Table of substitution energy and density of states near the Fermi level: tin-doped crystals

Below are substitution energy and density of states near the Fermi level for 11 tin-doped crystals. The values come from r2SCAN calculations run in GPAW.

```
crystal   crystal structure                      defect  substitution energy (eV)  DOS within 0.4 eV of the Fermi level (states/eV per atom)
AlCo2Si2              P-3m1  Sn-doped, cell of 45 atoms                      2.23                                                       0.31
Si3Ge2C                P3m1  Sn-doped, cell of 24 atoms                      1.17                                                       0.13
SrPd2As2             I4/mmm  Sn-doped, cell of 25 atoms                      0.24                                                       0.42
CaAl2           cubic Laves  Sn-doped, cell of 24 atoms                     −0.20                                                       0.44
KTiPBr2               P-6m2  Sn-doped, cell of 35 atoms                      0.73                                                       0.16
CaPd2Ge2             I4/mmm  Sn-doped, cell of 25 atoms                      0.24                                                       0.46
Ta2GaC             P6_3/mmc  Sn-doped, cell of 32 atoms                      0.84                                                       0.35
Ge                    Pm-3m  Sn-doped, cell of 32 atoms                      0.30                                                       0.44
GaBi            zinc blende  Sn-doped, cell of 32 atoms                      0.16                                                       0.17
NbAl3                I4/mmm  Sn-doped, cell of 36 atoms                      1.15                                                       0.15
Rh                      fcc  Sn-doped, cell of 27 atoms                     −0.62                                                       1.37
```

Of all entries, Sn-doped AlCo2Si2 shows the highest substitution energy (2.23 eV) and Sn-doped Rh the lowest (−0.62 eV). As a rule, where the density of states near the Fermi level is higher, the substitution energy is lower. Against the trend, Sn-doped Ge has a higher density of states near the Fermi level than Sn-doped GaBi, 0.44 states/eV per atom against 0.17 states/eV per atom, and a substitution energy that is higher, 0.30 eV against 0.16 eV. Of the crystals listed, 3 contain aluminium. For them the substitution energy averages 1.06 eV. The remaining crystals average 0.38 eV. Energies are for neutral defects, with atoms taken from or given to the pure elements.